# How crystals of four elements differ in band gap, mean nearest-neighbour distance and effective electron mass

Here are 11 crystals of four elements, with their band gap, mean nearest-neighbour distance and effective electron mass as calculated with RPBE using GPAW.

```
crystal            band gap (eV)  mean nearest-neighbour distance (Å)  electron mass (mₑ)
YScAl2O6 (R32)               4.0                                1.967                 2.7
Ba2TiSnO6 (Fm-3m)            2.5                                2.212                 0.5
AlGaIn2O6 (P-6m2)            1.5                                2.007                 0.2
Al5GaAs3P3 (Pmm2)            1.4                                2.437                 0.3
LuYGaN3 (Imm2)               1.1                                2.286                 0.3
MgPbTeSe (P3m1)              1.0                                2.777                 0.4
Li2Zn2AsP (P-4m2)            0.9                                2.553                 0.1
Al4SbAs2P (Pm)               0.9                                2.486                 0.2
Zn3TeSeS (P3m1)              0.4                                2.484                 0.1
NaAgPdH4 (I-4m2)             0.4                                1.887                 0.3
Mg3SiGe2N6 (P31m)            0.3                                1.852                 0.1
```

Looking at mean nearest-neighbour distance alone, MgPbTeSe leads with 2.777 Å, and Mg3SiGe2N6 trails with 1.852 Å. No clear pattern links mean nearest-neighbour distance and effective electron mass among these crystals.